## Ionisation energy, minimum direct gap and electron affinity in a set of films with (0001) faces that contain germanium

This table covers ionisation energy, minimum direct gap and electron affinity for 6 films with (0001) faces that contain germanium. The numbers come from calculations. They were run in GPAW with HSE06@PBE. The crystal structures were relaxed beforehand with r2SCAN.

\begin{tabular}{lrrrrr}
\hline
crystal & crystal structure & film & ionisation energy (eV) & minimum direct gap (eV) & electron affinity (eV) \\
\hline
Si2Ge2F(0001) & – & 13 Å, H-capped, F at the surface & 7.49 & 1.271 & 6.347 \\
SiGe(0001) & P-6m2 & 19.4 Å, H-capped & 4.55 & 1.287 & 3.429 \\
Si2Ge2Br(0001) & – & 13 Å, H-capped, Br at the surface & 5.71 & 1.300 & 4.642 \\
Si2Ge2Cl(0001) & – & 13 Å, H-capped, Cl at the surface & 6.23 & 1.313 & 5.109 \\
Si2Ge2H(0001) & – & 13 Å, H-capped, H at the surface & 4.65 & 1.436 & 3.356 \\
GeO2(0001) & P3\_221 & 5.7 Å & 9.47 & 3.999 & 5.514 \\
\hline
\end{tabular}

Among these crystals, Si2Ge2F(0001) has the largest electron affinity. Si2Ge2H(0001) has the smallest one. There is a trend here. Where the ionisation energy is higher, the electron affinity is mostly larger as well. Si2Ge2H(0001) and SiGe(0001) break this trend. Si2Ge2H(0001) has the higher ionisation energy of the two, 4.65 eV against 4.55 eV. Yet its electron affinity is smaller: 3.356 eV against 3.429 eV.